The table lists change in volume per atom and distance to the site's neighbours for 11 point defects in crystals that contain oxygen, calculated with PBEsol in the unnamed code.

| crystal | crystal structure | defect | change in volume (%) | mean distance to neighbours (Å) |
|---|---|---|---|---|
| CsTe2O6 | R-3m | As-doped, cell of 36 atoms | −3.624 | 1.885 |
| IrO2 | Pa-3 | 12.5% Al | −1.618 | 1.943 |
| LiRuBi2O6 | P2_1/c | Sn-doped, cell of 40 atoms | −0.389 | 2.373 |
| KNaTa2O6 | P4/mmm | N-doped, cell of 40 atoms | 0.415 | 2.019 |
| AlGa3O6 | Cm | Si-doped, cell of 30 atoms | 0.621 | 1.663 |
| CoPtO2 | R-3m | 25% Ni | 0.935 | 1.930 |
| ZnO | P4_2/mnm | F-doped, +3% biaxial strain in the (001) plane, cell of 32 atoms | 1.135 | 2.202 |
| V2O5 | C2/c | 10% N | 1.181 | 1.831 |
| NiO | R-3m | Sc-doped, cell of 28 atoms | 2.104 | 2.114 |
| SiO2 | rutile | 6.25% Na | 3.002 | 2.032 |
| PbTiO3 | P4mm | Se-doped, cell of 40 atoms | 3.763 | 2.006 |

No clear trend links the change in volume per atom to the distance to the site's neighbours in these crystals. Se-doped PbTiO3 has the largest change in volume per atom in the table, 3.763 %, and As-doped CsTe2O6 the smallest, −3.624 %.